The calculations used PBEsol as implemented in the unnamed plane-wave code. They were carried out for 18 crystals that contain germanium. The table gives the resulting density and mean nearest-neighbour distance. The column of mean atomic mass was not calculated. It is derived from each formula.

```
crystal     structure  density (g/cm³)  mean atomic mass (u)  mean nearest-neighbour distance (Å)
Ge2Sn          I4/mmm             7.01                  88.0                                2.889
Ca3GeS          Pm-3m             2.68                  45.0                                2.807
NbW2SiGe5          Cm            10.50                  94.6                                2.671
Ge5Sn7             Cm             5.58                  99.5                                2.615
VW2Si4Ge2          Cm             9.16                  75.1                                2.567
ZrSiGe4Sn2         Cm             5.43                  80.9                                2.514
TiCoGe          P-62m             7.49                  59.8                                2.438
Si2Ge3Sn           Cm             4.63                  65.5                                2.431
PdPt7Si7Ge         Pm            12.04                 108.8                                2.427
Si3Ge4Sn           Cm             4.47                  61.7                                2.426
Si4Ge7Sn           Cm             4.52                  61.6                                2.411
SiGe3            C2/m             4.64                  61.5                                2.406
BeCu2GeSe4        I-4             5.48                  65.6                                2.289
SiGe3PbC5         R3m             6.70                  51.3                                1.968
Ge2SiN4          Imma             5.81                  32.8                                1.896
SiGeC            C2/m             4.39                  37.6                                1.835
Si2GeN4          Imma             4.96                  26.4                                1.826
Si5GeN8            Pm             3.58                  23.2                                1.742
```

The mean atomic mass and the mean nearest-neighbour distance tend to rise together. This holds for most, though not necessarily all, entries. PdPt7Si7Ge and Ca3GeS go against this tendency. PdPt7Si7Ge has the higher mean atomic mass, 108.8 u against 45.0 u. Yet its mean nearest-neighbour distance is smaller, 2.427 Å against 2.807 Å. Ge2Sn has the largest mean nearest-neighbour distance of the table, 2.889 Å. Si5GeN8 has the smallest, 1.742 Å.

These calculations do not show whether every crystal here can be made. Some of them exist only on paper.